GPAW 26.7.0 was used to compute the band gaps of 16 crystals of three elements with HSE06@PBE. The table collects the results. The structures themselves were not relaxed here. That was done before, with PBEsol. Unlike the other values, the mean atomic mass is fixed by the formula alone.

```
crystal          structure  mean atomic mass (u)  band gap (eV)
K4PdPt                R-3m                    76            1.1
InAlN2               P-6m2                    42            1.8
Zn4Te3Se              Pmm2                    90            2.0
Zr3HfS8                 Pm                    59            2.0
NaSbO3              P4/mbm                    39            2.0
Li3NbTe4             P-43m                    78            2.4
Cd2SiO4             spinel                    45            2.8
AlBiO3    cubic perovskite                    57            3.0
Mg2SeS              P4/mmm                    40            3.1
Zn2SiO4               Pbam                    32            4.2
YAlO3                 P3m1                    33            4.6
SbPO4               P2_1/m                    36            4.9
InPO4             I4_1/amd                    35            5.1
KSbF6             P4_2/mcm                    34            7.5
LiTaF6                 R-3                    38            8.9
BaLiF3    cubic perovskite                    40            8.9
```

Crystals with a higher mean atomic mass mostly have a smaller band gap. The rule is not strict, though. The tendency does not hold for BaLiF3 and Zn2SiO4. With 40 u against 32 u, BaLiF3 has the higher mean atomic mass, but with 8.9 eV against 4.2 eV, its band gap is larger. On average, the band gap is 8.4 eV for the 3 crystals that contain fluorine, and 3.0 eV for the others.